This table gathers calculated values of the electron affinity, band gap and ionisation energy for 11 single layers that contain tellurium. All of them come from PBEsol calculations run in PySCF.

```
crystal      electron affinity (eV)  band gap (eV)  ionisation energy (eV)
Bi2Sb2Te5Se                    4.51          0.640                    5.14
Bi2Te3                         4.45          0.915                    5.37
SnBiSbTe4                      4.36          0.649                    5.01
Pt3TeSe3S2                     4.14          1.434                    5.58
MnBiSbTe4                      4.03          0.474                    4.50
PbBi2Te4                       3.66          0.874                    4.54
Sn2TeSe                        3.62          0.511                    4.13
SnBi2Te4                       3.61          0.628                    4.24
As2Te3                         3.57          0.797                    4.37
GeBi2Te4                       3.44          0.783                    4.23
WTeSe                          3.36          1.409                    4.77
```

The largest electron affinity in this set belongs to Bi2Sb2Te5Se (4.51 eV), and the smallest electron affinity belongs to WTeSe (3.36 eV). Across the table, crystals with a higher ionisation energy mostly have a larger electron affinity as well, although the link is not strict.

One exception is WTeSe compared with Sn2TeSe. Although the ionisation energy of WTeSe is higher, at 4.77 eV against 4.13 eV, its electron affinity of 3.36 eV is smaller than the 3.62 eV of Sn2TeSe. The 3 crystals that contain antimony have a mean electron affinity of 4.30 eV, while the remaining crystals average 3.73 eV.